For 12 crystals of space group Pm, the band gaps were calculated with PBEsol+D3(BJ), using GPAW, and the results are collected in the following table. Prior to these calculations, each crystal structure was relaxed with PBE+D3(BJ). Unlike the other columns, the mean atomic mass is obtained from the formula alone and was not calculated.

| crystal | mean atomic mass (u) | band gap (eV) |
|---|---|---|
| Al4Se3S | 47.11 | 1.11 |
| ZnSnO2 | 54.02 | 0.27 |
| Ga4Se3S | 68.48 | 0.85 |
| In2SeS | 85.17 | 0.41 |
| GaIn3Se3S | 85.39 | 0.30 |
| Sn4TeSe5S2 | 88.45 | 0.00 |
| In4Se3S | 91.03 | 0.29 |
| Sn4Te5SeS2 | 104.66 | 0.00 |
| Bi2SeS2 | 112.21 | 0.45 |
| Bi2Sb2Te3Se3 | 128.12 | 0.21 |
| Bi2SbAsTe5Se | 133.16 | 0.00 |
| BiSb3Te6 | 133.99 | 0.00 |

The band gap and the mean atomic mass are seen to move in opposite directions in most cases, so that crystals with a larger band gap tend to show a lower mean atomic mass. An exception to this is found in Bi2SeS2 and ZnSnO2. The band gap of Bi2SeS2 is larger (0.45 eV against 0.27 eV), yet its mean atomic mass is higher, at 112.21 u compared with 54.02 u. The 5 crystals that contain tellurium have a mean band gap of 0.04 eV, whereas the mean for the others is 0.53 eV.